Results for the mean nearest-neighbour distance, longitudinal speed of sound and shear modulus of crystals of space group Pmmm

The table lists the mean nearest-neighbour distance, longitudinal speed of sound and shear modulus of 9 crystals of space group Pmmm, calculated with PET-OMat-S in UPET 0.3.1.

| crystal | mean nearest-neighbour distance (Å) | longitudinal speed of sound (km/s) | shear modulus (GPa) |
|---|---|---|---|
| Zr5CrN6 | 2.237 | 7.5 | 124.45 |
| VNi4Mo | 2.516 | 6.1 | 91.05 |
| CoNiPdRu | 2.578 | 5.4 | 86.46 |
| AlCo2Ni | 2.474 | 5.9 | 69.17 |
| Mn2AlAu | 2.672 | 4.3 | 55.39 |
| AlCuRh | 2.496 | 5.4 | 49.29 |
| CuAgAuSn | 2.911 | 3.1 | 15.26 |
| K3NaH4 | 2.679 | 4.6 | 11.48 |
| CsSnI2Cl | 3.237 | 2.3 | 5.30 |

Of the crystals listed, Zr5CrN6 had the highest shear modulus (124.45 GPa) and CsSnI2Cl the lowest (5.30 GPa). Across the table, the longitudinal speed of sound and the shear modulus mostly increased together.

Against this tendency, the longitudinal speed of sound of AlCo2Ni (5.9 km/s) exceeded that of CoNiPdRu (5.4 km/s), while the shear modulus of AlCo2Ni, at 69.17 GPa, was lower than that of CoNiPdRu, at 86.46 GPa. Grouping the crystals showed a mean shear modulus of 82.23 GPa for the 3 that contain nickel, against 43.53 GPa for all others.